Crystals with the wurtzite structure: lattice parameter a, formation energy and minimum direct gap

The lattice parameter a, formation energy and minimum direct gap shown below were computed for 8 crystals with the wurtzite structure using rSCAN in VASP.

```
crystal  a (Å)  formation energy (eV/atom)  minimum direct gap (eV)
SiGe      3.91                      0.0392                     0.76
GaAs      3.99                     -0.4493                     0.89
AlSb      4.36                     -0.2661                     1.35
GaN       3.19                     -0.6914                     2.36
MgSe      4.21                     -1.4768                     3.30
MgO       3.28                     -2.9453                     4.24
AlN       3.10                     -1.7119                     4.97
BN        2.54                     -1.3616                     8.99
```

In most cases, a crystal with a larger minimum direct gap than another has a smaller lattice parameter a. Among the departures from this tendency is AlSb. Its minimum direct gap of 1.35 eV exceeds the 0.76 eV of SiGe, whereas its lattice parameter a (4.36 Å) is larger than the 3.91 Å found for SiGe. For the 3 entries that contain nitrogen, the mean lattice parameter a comes to 2.94 Å. The other entries average 3.95 Å.